Crystals of space group Cm that contain oxygen compared by band gap and formation energy

The following table collects calculated band gap and formation energy for 9 crystals of space group Cm that contain oxygen. We obtain them with r2SCAN in VASP. The formula alone fixes the mean atomic mass, so this column does not depend on the calculations.

```
crystal     band gap (eV)  mean atomic mass (u)  formation energy (eV/atom)
Sc2GeSnO7            4.21                    36                     -2.7159
Zn3CuO4              0.00                    40                     -1.3385
BaCaZrNbO6           0.00                    46                     -3.3112
KZrTiBiO6            3.37                    48                     -2.6858
HfTi2WO8             0.00                    49                     -3.0836
LuAlO3               2.85                    50                     -3.3870
ReW3O12              0.00                    58                     -2.1252
HfSnO4               3.33                    60                     -2.7949
In4Te5O              1.01                   111                     -0.5624
```

We find no clear pattern between the band gap and the mean atomic mass in these crystals.

Calculations of this kind do not show whether all of these crystals can be made, and some of them exist only on paper.